This table covers 13 films that contain gallium. For each of them it gives the band gap and surface energy. The values come from PBE calculations run in the unnamed plane-wave code.

<table>
<tr><th>crystal</th><th>crystal structure</th><th>film</th><th>band gap (eV)</th><th>surface energy (J/m²)</th></tr>
<tr><td>Ga2CO(11-20)</td><td>P3m1</td><td>6.7 Å</td><td>0.00</td><td>1.0</td></tr>
<tr><td>Ti2AlGa(110)</td><td>Pmmm</td><td>11.6 Å</td><td>0.00</td><td>1.6</td></tr>
<tr><td>SrZrGa2Ag2(100)</td><td>Imm2</td><td>6.4 Å</td><td>0.00</td><td>1.0</td></tr>
<tr><td>Al5GaAs6(100)</td><td>C2/m</td><td>20.0 Å</td><td>0.00</td><td>0.5</td></tr>
<tr><td>Al3Ga2(010)</td><td>C2/m</td><td>8.8 Å</td><td>0.00</td><td>0.8</td></tr>
<tr><td>Al3Ga3Sb2As4(010)</td><td>Cm</td><td>6.3 Å</td><td>0.00</td><td>0.6</td></tr>
<tr><td>Ga2InAs3(100)</td><td>Imm2</td><td>6.1 Å</td><td>0.45</td><td>0.5</td></tr>
<tr><td>GaIn4Bi5(100)</td><td>I-4m2</td><td>4.8 Å</td><td>0.53</td><td>0.2</td></tr>
<tr><td>Ga6Sb2AsP3(100)</td><td>C2</td><td>6.1 Å</td><td>0.54</td><td>0.5</td></tr>
<tr><td>AlGaIn3As3N2(010)</td><td>Cm</td><td>7.8 Å</td><td>0.73</td><td>0.4</td></tr>
<tr><td>GaInSb2(11-20)</td><td>P3m1</td><td>9.1 Å</td><td>0.94</td><td>0.3</td></tr>
<tr><td>Ga2SbAs(11-20)</td><td>R3m</td><td>4.2 Å</td><td>1.20</td><td>0.4</td></tr>
<tr><td>Al2GaIn2P5(11-20)</td><td>R3m</td><td>4.0 Å</td><td>2.06</td><td>0.5</td></tr>
</table>

- Where the surface energy is higher, the band gap is mostly smaller.
- Al2GaIn2P5(11-20) and GaIn4Bi5(100) go against this tendency. Al2GaIn2P5(11-20) has the higher surface energy, 0.5 J/m² against 0.2 J/m². Yet its band gap is larger, 2.06 eV against 0.53 eV.
- The 5 crystals that contain indium have a mean band gap of 0.94 eV. The others have a mean of 0.22 eV.